Calculations with PBE+D3(BJ) in the unnamed plane-wave code give the volume per atom and density of 8 crystals of space group C2/m. The table collects the results. The mean atomic mass in the table was not computed. It is fixed by the chemical formula.

```
crystal,volume per atom (Å³),mean atomic mass (u),density (g/cm³)
C,8.87,12.0,2.2
CdH4C4N2Cl2,12.93,20.3,2.6
AlCl3,22.47,33.3,2.5
WS2,17.43,82.7,7.9
NaI4,40.45,106.1,4.4
Sb,28.34,121.8,7.1
I,39.85,126.9,5.3
Pb,30.51,207.2,11.3
```

The volume per atom spans a range from 8.87 Å³ for C to 40.45 Å³ for NaI4. Crystals with a larger volume per atom tend to have a higher mean atomic mass as well. The rule is not strict. Not every pair follows this. NaI4 has a volume per atom of 40.45 Å³, and Pb one of 30.51 Å³. The mean atomic mass of NaI4 is lower, however, at 106.1 u compared with 207.2 u.